Table of mean nearest-neighbour distance and density of states near the Fermi level for crystals that contain vanadium

The table lists the mean nearest-neighbour distance and density of states near the Fermi level of 8 crystals that contain vanadium, calculated with r2SCAN in the unnamed code.

```
crystal             mean nearest-neighbour distance (Å)  DOS within 0.2 eV of the Fermi level (states/eV per atom)
HfV2 (cubic Laves)                               2.7260                                                      2.365
V7Rh (Im-3m)                                     2.5772                                                      1.204
Ta3V2N5 (P-6m2)                                  2.1547                                                      0.081
VRh8 (I4/mmm)                                    2.6323                                                      1.029
VCu (CsCl type)                                  2.5410                                                      0.769
V2O5 (I4/mmm)                                    1.7749                                                      0.243
VO (Pm-3m)                                       1.9461                                                      0.555
HfVSiC (P4/mmm)                                  2.3111                                                      0.646
```

Crystals with a higher density of states near the Fermi level mostly have a larger mean nearest-neighbour distance as well. V7Rh goes against this: its density of states near the Fermi level is higher than that of VRh8 (1.204 states/eV per atom against 1.029 states/eV per atom), yet its mean nearest-neighbour distance is smaller (2.5772 Å against 2.6323 Å). Mean nearest-neighbour distance ranges from 1.7749 Å for V2O5 to 2.7260 Å for HfV2.